Crystals that contain barium: calculated mean nearest-neighbour distance and density

For 11 crystals that contain barium, the mean nearest-neighbour distance and density were calculated with revTPSS using VASP, and the results are collected in the table.

| crystal | structure | mean nearest-neighbour distance (Å) | density (g/cm³) |
|---|---|---|---|
| BaSi2 | P4_132 | 2.75 | 4.276 |
| BaAl2SnO6 | P4/mmm | 2.01 | 6.275 |
| BaZr2PbO6 | I4mm | 2.19 | 6.986 |
| BaSe | rock salt | 3.32 | 4.920 |
| Ba2TaAlO6 | P4/mmm | 2.14 | 7.441 |
| BaSrZr2O6 | R3m | 2.26 | 5.700 |
| Ba2ZnTeO6 | Fm-3m | 2.16 | 6.842 |
| BaO | rock salt | 2.79 | 5.852 |
| Ba2ZrSnO6 | Fm-3m | 2.26 | 6.589 |
| Ba2CaMoO6 | Fm-3m | 2.18 | 5.647 |
| Ba3GeO | Pm-3m | 2.90 | 5.410 |

Crystals with a larger mean nearest-neighbour distance mostly had a lower density. Comparing BaZr2PbO6 with BaAl2SnO6 went against the tendency: the mean nearest-neighbour distance of BaZr2PbO6 was larger (2.19 Å against 2.01 Å), yet its density was higher (6.986 g/cm³ against 6.275 g/cm³). In this set, the mean nearest-neighbour distance was largest for BaSe, with 3.32 Å, and smallest for BaAl2SnO6, with 2.01 Å.